This table gives 9 crystals of space group R-3m with their minimum direct gaps, calculated in the unnamed plane-wave code with HSE06. The input structures are PBE relaxed structures. Mean atomic mass is not a calculated result. It follows from the formula.

| crystal | mean atomic mass (u) | minimum direct gap (eV) |
|---|---|---|
| Sc4AlN5 | 27.7 | 2.5 |
| SiGe | 50.4 | 1.1 |
| AlCuO2 | 30.6 | 4.0 |
| Y3GaN4 | 49.1 | 2.4 |
| Y3InN4 | 54.7 | 2.5 |
| SiC | 20.0 | 2.7 |
| Mg2ZnCd4S7 | 56.3 | 1.6 |
| Y3AlN4 | 43.7 | 2.2 |
| RbKCd2O3 | 56.8 | 0.8 |

On the whole, mean atomic mass runs against minimum direct gap: the larger the minimum direct gap, the lower the mean atomic mass, with exceptions. Y3InN4 and Y3AlN4 go against this: Y3InN4 has the larger minimum direct gap (2.5 eV against 2.2 eV) but the higher mean atomic mass (54.7 u against 43.7 u).

Y3AlN4 2.2 eV, Y3GaN4 2.4 eV, Y3InN4 2.5 eV: going down the group, minimum direct gap increases each time. For the 3 crystals that contain aluminium, mean minimum direct gap is 2.9 eV. For all others it is 1.9 eV.